For 11 crystals of three elements, we report the volumes per atom as obtained from calculations with PET-OMat-S, run in UPET. The mean atomic mass is included for reference and comes from the formula, not from the calculations.

```
crystal    structure  volume per atom (Å³)  mean atomic mass (u)
Tl3SbCl6       Fm-3m                36.282                  94.8
Zn4Te3O        P-43m                24.300                  82.5
Zr2HfSe6        Immm                23.748                  92.8
PdMoS4          Imma                20.098                  55.1
NaCu4S4        P-3m1                17.066                  45.0
TaVO5           Cmcm                16.724                  44.6
Mg2CdO3         P3m1                13.750                  34.8
Ni3Ag2Ru5       Cmmm                13.643                  89.7
Co2RhRu         Cmmm                12.321                  80.5
Si5GeC6         P3m1                10.760                  23.8
Si3SnO8         P2/m                 9.092                  27.6
```

Of all entries, Tl3SbCl6 has the largest volume per atom, at 36.282 Å³, while Si3SnO8 has the smallest volume per atom, at 9.092 Å³. The volumes per atom and mean atomic masses in the table broadly rise together, so that a crystal with a larger volume per atom usually also has a higher mean atomic mass.

One departure from this trend is PdMoS4: its volume per atom of 20.098 Å³ is larger than that of Ni3Ag2Ru5 (13.643 Å³), yet its mean atomic mass, 55.1 u, is lower than the 89.7 u of Ni3Ag2Ru5. Although the volume per atom of Mg2CdO3 is close to that of Ni3Ag2Ru5, at 13.750 Å³ compared with 13.643 Å³, the two crystals have clearly different mean atomic masses, 34.8 u for Mg2CdO3 and 89.7 u for Ni3Ag2Ru5.